For this table we took 10 crystals that contain aluminium and ran HSE06@PBE calculations in GPAW to get their band gaps. All the crystal structures had been relaxed beforehand with PBEsol, and those were the structures the calculations used. The mean atomic mass column came from the formulas, not from the calculations.

```
crystal	structure	mean atomic mass (u)	band gap (eV)
Al6TeO12	R-3	25.3	5.26
AlGaIn6N8	P3m1	56.1	1.30
TaAlO4	C2/c	45.3	5.25
AlGaIn2S5O	Cm	50.3	1.55
Zr2AlTlO6	Amm2	51.0	3.75
AlB4P5	Cm	22.5	1.23
AlInP2	Pmn2_1	50.9	2.28
AlBP2	P1	24.9	1.43
Al5InAs6	Pmm2	58.3	1.93
Al2Ga2SbAs3	Fmm2	67.5	1.24
```

The largest band gap in the table belonged to Al6TeO12 (5.26 eV), and the smallest band gap belonged to AlB4P5 (1.23 eV). Here band gap did not follow mean atomic mass in either direction in any clear way. When we split the table, the 4 crystals that contain oxygen averaged a band gap of 3.95 eV and the rest one of 1.57 eV.